Crystals that contain gallium: volume per atom and density

For 9 crystals that contain gallium, we calculated the volume per atom and density. The calculations used PBE and were carried out in VASP 6.6.1.

```
crystal        structure  volume per atom (Å³)  density (g/cm³)
ScGa3N4            P-6m2                  12.0            5.373
Sc5GaN6               Cm                  13.3            3.947
BaLiGaF6           P-31m                  15.7            3.853
Ga2BAs3             P3m1                  20.4            5.085
AlGa3In4As2P6         Pm                  24.3            4.402
GaPb                R-3m                  26.6            8.642
Al3Ga2Sb4As          R3m                  28.8            4.513
GaInTeS               C2                  29.8            4.799
GaIn4Sb3As2        I-4m2                  32.4            5.358
```

Sorting the crystals by density does not sort them by volume per atom in any recognisable way. Every density here comes from one relation. It is the mean atomic mass, in u, over the volume per atom, in Å³. Multiplying by 1.6605 gives g/cm³. Of all the crystals here, GaPb has the highest density, at 8.642 g/cm³. BaLiGaF6 has the lowest, at 3.853 g/cm³. Take ScGa3N4 and GaIn4Sb3As2. Their density is almost equal, at 5.373 g/cm³ and 5.358 g/cm³. Yet the volume per atom is 12.0 Å³ for one and 32.4 Å³ for the other.